**Calculated electronic permittivity and effective electron mass of crystals that contain silver**

This table holds the electronic permittivity and effective electron mass for 12 crystals that contain silver. None of it is measured: the numbers were computed with PBEsol, using the unnamed plane-wave code.

| crystal | structure | electronic relative permittivity | electron mass (mₑ) |
|---|---|---|---|
| ScAgS2 | P3m1 | 8.920 | 0.82 |
| AgBS2 | I-42d | 8.086 | 0.37 |
| BeAg2GeS4 | I-4 | 7.847 | 0.20 |
| Sc2CuAgS4 | I-42m | 7.817 | 1.34 |
| Ag5PS4Cl2 | Amm2 | 7.000 | 0.22 |
| CaAg2O2 | I4_1/amd | 6.723 | 0.98 |
| Ca2GaAgSe4 | I-42m | 5.923 | 0.20 |
| Cs2AgSbCl6 | Fm-3m | 4.868 | 0.35 |
| CsKAgSbCl6 | F-43m | 4.798 | 0.35 |
| CuAg2Se3C3N3 | Cm | 4.311 | 0.44 |
| CsAg2ICl2 | P2_1/m | 3.690 | 0.41 |
| Cs2Ag4IBrCl4 | Pm | 3.562 | 0.45 |

Plotting the electronic permittivity against the effective electron mass for this set gives no clear pattern.

Keep in mind that these calculations say nothing about whether every one of these crystals can actually be made. Some exist only on paper.